The table collects the calculated product of resistivity and mean free path and Drude plasma energy of 8 crystals of the CsCl type, obtained with r2SCAN as implemented in VASP 6.6.1. The calculations were carried out on structures that had already been relaxed with PBEsol. The mean atomic mass listed in the table is obtained from the formula alone, not from the calculations.

```
crystal	mean atomic mass (u)	resistivity × mean free path (×10⁻¹⁶ Ω m²)	Drude plasma energy (eV)
NbV	71.9	3.646	8.56
TaV	115.9	3.852	8.39
TaW	182.4	6.098	8.24
TaMo	138.4	6.819	8.19
ZnAu	131.2	8.190	9.73
YZn	77.1	10.755	4.56
CaLi	23.5	10.968	5.74
AlRh	64.9	17.505	4.96
```

The product of resistivity and mean free path is largest for AlRh (17.505 ×10⁻¹⁶ Ω m²) and smallest for NbV (3.646 ×10⁻¹⁶ Ω m²). In most cases, the product of resistivity and mean free path is smaller where the Drude plasma energy is higher. One deviation is seen for ZnAu compared with TaV: the Drude plasma energy is higher for ZnAu (9.73 eV) than for TaV (8.39 eV), whereas the product of resistivity and mean free path of ZnAu (8.190 ×10⁻¹⁶ Ω m²) is larger than that of TaV (3.852 ×10⁻¹⁶ Ω m²). A mean product of resistivity and mean free path of 5.590 ×10⁻¹⁶ Ω m² is obtained for the 3 crystals that contain tantalum, and one of 10.213 ×10⁻¹⁶ Ω m² for the rest.